# Minimum optical phonon frequency, minimum direct gap, density and mean nearest-neighbour distance across crystals that contain scandium

The minimum optical phonon frequency, minimum direct gap, density and mean nearest-neighbour distance in this table came from r2SCAN calculations run in GPAW, one for each of the 10 crystals that contain scandium.

| crystal | min. optical phonon at Γ (cm⁻¹) | minimum direct gap (eV) | density (g/cm³) | mean nearest-neighbour distance (Å) |
|---|---|---|---|---|
| ScAl3C3 (P6_3/mmc) | 55.97 | 1.75 | 3.305 | 2.064 |
| Sc2BeP2S (P-6m2) | 39.22 | 1.48 | 2.505 | 2.312 |
| Sc2BeP2Se (P-6m2) | 51.48 | 1.68 | 2.971 | 2.333 |
| Sc3C2Cl (P-3m1) | 110.63 | 0.81 | 3.586 | 2.349 |
| Sc2BeP2Te (P-6m2) | 64.52 | 1.62 | 3.301 | 2.370 |
| Sc3C2I (P-3m1) | 69.58 | 0.96 | 4.629 | 2.435 |
| ScAlAs2 (P3m1) | 56.20 | 2.02 | 3.584 | 2.505 |
| ScNiAs (half-Heusler) | 210.91 | 1.37 | 6.089 | 2.510 |
| ScAlAs2 (P-4m2) | 78.81 | 1.66 | 3.591 | 2.521 |
| MgScSe2I (I-4m2) | 32.72 | 2.33 | 3.962 | 2.670 |

Looking down the minimum optical phonon frequency column, ScNiAs came out on top with 210.91 cm⁻¹, while MgScSe2I was at the other end with 32.72 cm⁻¹. When we lined up minimum optical phonon frequency against minimum direct gap, the crystals with a higher minimum optical phonon frequency mostly had a smaller minimum direct gap, though not in every case. Take ScAlAs2 (P3m1) and Sc2BeP2S. ScAlAs2 (P3m1) had a higher minimum optical phonon frequency (56.20 cm⁻¹ vs. 39.22 cm⁻¹) but a larger minimum direct gap (2.02 eV vs. 1.48 eV), which went against the trend. Swapping one element for the next one down its group, as in Sc2BeP2S 39.22 cm⁻¹, Sc2BeP2Se 51.48 cm⁻¹, Sc2BeP2Te 64.52 cm⁻¹, raised the minimum optical phonon frequency at each step.